Table of change in volume per atom, substitution energy and distance to the site's neighbours for point defects in crystals that contain silicon

Each of the 7 point defects in crystals that contain silicon in the table has its change in volume per atom, substitution energy and distance to the site's neighbours listed, as calculated with PET-OMat-S in UPET.

\begin{tabular}{lrrrrr}
\hline
crystal & crystal structure & defect & change in volume (\%) & substitution energy (eV) & mean distance to neighbours (Å) \\
\hline
Si2Ge3SnN8 & Pm & Bi-doped, cell of 28 atoms & 3.58 & 4.269 & 2.17 \\
Si3N4 & P6\_3/m & Ce-doped, cell of 28 atoms & 6.64 & 2.689 & 2.13 \\
SrAl2Si2 & P-3m1 & Pb-doped, cell of 30 atoms & 2.48 & 1.318 & 2.76 \\
Co3Ni2Si10 & C2/m & Mn-doped, cell of 30 atoms & 0.51 & 1.091 & 2.33 \\
CoNiSi2 & Pmmm & Ir-doped, −3.6\% biaxial strain in the (100) plane, cell of 32 atoms & 2.40 & 0.455 & 2.63 \\
SiGe & wurtzite & Al-doped, cell of 36 atoms & 0.64 & 0.233 & 2.47 \\
Y5Si3 & P6\_3/mcm & Sb-doped, cell of 32 atoms & 1.02 & -0.591 & 3.27 \\
\hline
\end{tabular}

The distance to the site's neighbours and the substitution energy tend to move in opposite directions: a larger distance to the site's neighbours usually comes with a lower substitution energy. The tendency does not hold for Pb-doped SrAl2Si2 and Al-doped SiGe. The distance to the site's neighbours of Pb-doped SrAl2Si2 is larger, at 2.76 Å against 2.47 Å, but its substitution energy is higher: 1.318 eV against 0.233 eV. Sb-doped Y5Si3 tops the table in distance to the site's neighbours with 3.27 Å, while Ce-doped Si3N4 comes last with 2.13 Å.

The defect energies are for neutral defects, with atoms exchanged with the pure elements.